**Crystals that contain antimony: longitudinal speed of sound, Debye temperature and density**

Below are 19 crystals that contain antimony, each with its longitudinal speed of sound, Debye temperature and density as calculated with SevenNet-0 in SevenNet 0.13.0.

| crystal | structure | longitudinal speed of sound (km/s) | elastic Debye temperature (K) | density (g/cm³) |
|---|---|---|---|---|
| Al12Sb2AsP9 | Cm | 6.461 | 393 | 2.88 |
| Al4SbAs2P | R3m | 5.339 | 315 | 3.52 |
| SiSbAsO7 | P6_3 | 4.990 | 372 | 3.88 |
| Mg3Sb2 | P-3m1 | 3.927 | 219 | 3.94 |
| Al3BSbAs3 | Ima2 | 5.112 | 312 | 4.12 |
| Al4BSb2As3 | Imm2 | 5.115 | 305 | 4.18 |
| Rb2Al2BiSbO7 | P3m1 | 3.706 | 238 | 4.43 |
| NbSbO5 | Cmc2_1 | 5.173 | 317 | 4.77 |
| Al4Bi2SbP | P3m1 | 3.747 | 198 | 4.85 |
| Al2In4Sb5P | P3m1 | 3.464 | 168 | 4.92 |
| AlGaInSb3 | Cm | 3.465 | 177 | 4.96 |
| AlGa2InSb4 | Pmm2 | 3.477 | 180 | 5.03 |
| In4Sb2AsP | R3m | 3.261 | 162 | 5.21 |
| Ti2Sb2O7 | Fd-3m | 6.753 | 494 | 5.56 |
| AlGaInSb3 | P1 | 3.052 | 169 | 5.69 |
| ScGeSbTe4 | Cmme | 3.385 | 198 | 5.75 |
| PbSbAsO6 | P312 | 4.822 | 348 | 6.45 |
| Na3Ta2AgSb2O12 | R3 | 6.103 | 488 | 6.66 |
| NiSb3 | Im-3 | 3.675 | 172 | 7.17 |

The longitudinal speed of sound ranges from 3.052 km/s for AlGaInSb3 (P1) up to 6.753 km/s for Ti2Sb2O7. Crystals with a higher Debye temperature mostly have a higher longitudinal speed of sound too. ScGeSbTe4 and NiSb3 go against this. ScGeSbTe4 has the higher Debye temperature, 198 K to 172 K, while its longitudinal speed of sound of 3.385 km/s is lower than the 3.675 km/s of NiSb3. Mean longitudinal speed of sound: 3.344 km/s for the 5 crystals that contain indium, 4.879 km/s for all others.

Not all of these crystals are necessarily makeable, and the calculations do not show which are. Some exist only on paper.